Sulfur vacancies: defect formation energy and outward shift of the neighbours

This table contains 14 sulfur vacancies and their defect formation energy and outward shift of the neighbours, each calculated with r2SCAN+D3(BJ) in VASP.

| crystal | crystal structure | defect | defect formation energy (eV) | mean outward shift of neighbours (Å) |
|---|---|---|---|---|
| SbSI | Pnma | S vacancy, cell of 23 atoms | 1.59 | −0.13 |
| ZrSnSeS3 | P3m1 | S vacancy (site 2 of 3), cell of 23 atoms | 2.07 | 0.02 |
| Sn4SeS7 | Cm | S vacancy (site 3 of 7), cell of 23 atoms | 2.07 | 0.01 |
| TiMoSe2S2 | P3m1 | S vacancy (next to 3 Ti), cell of 23 atoms | 2.12 | 0.26 |
| NbMoSe2S2 | P-6m2 | S vacancy, cell of 23 atoms | 2.75 | 0.16 |
| TaWMo2S8 | P3m1 | S vacancy (site 2 of 8), cell of 35 atoms | 3.14 | 0.17 |
| W2MoTeS5 | Cm | S vacancy (site 2 of 5), cell of 26 atoms | 3.33 | −0.01 |
| Mo4Se5S3 | P3m1 | S vacancy (site 1 of 3), cell of 35 atoms | 3.52 | 0.01 |
| W3MoS8 | Pmm2 | S vacancy (site 3 of 4), cell of 23 atoms | 3.53 | −0.04 |
| Mo3SnS8 | P-6m2 | S vacancy (site 1 of 4), cell of 35 atoms | 3.60 | 0.03 |
| WSeS | Pm | S vacancy (site 1 of 4), cell of 23 atoms | 3.84 | −0.04 |
| HfSnSeS3 | P3m1 | S vacancy (site 2 of 3), cell of 23 atoms | 4.61 | 0.07 |
| Hf2Se3S | P3m1 | S vacancy, cell of 23 atoms | 4.76 | 0.08 |
| Zr2HfSe3S3 | P3m1 | S vacancy (site 1 of 3), cell of 35 atoms | 4.76 | 0.08 |

The S vacancy in TiMoSe2S2 shows the largest outward shift of the neighbours, 0.26 Å, while the S vacancy in SbSI shows the smallest outward shift of the neighbours, −0.13 Å. No consistent relation between the outward shift of the neighbours and the defect formation energy is apparent here.

The defect energies refer to neutral defects and to exchange of atoms with the pure elements.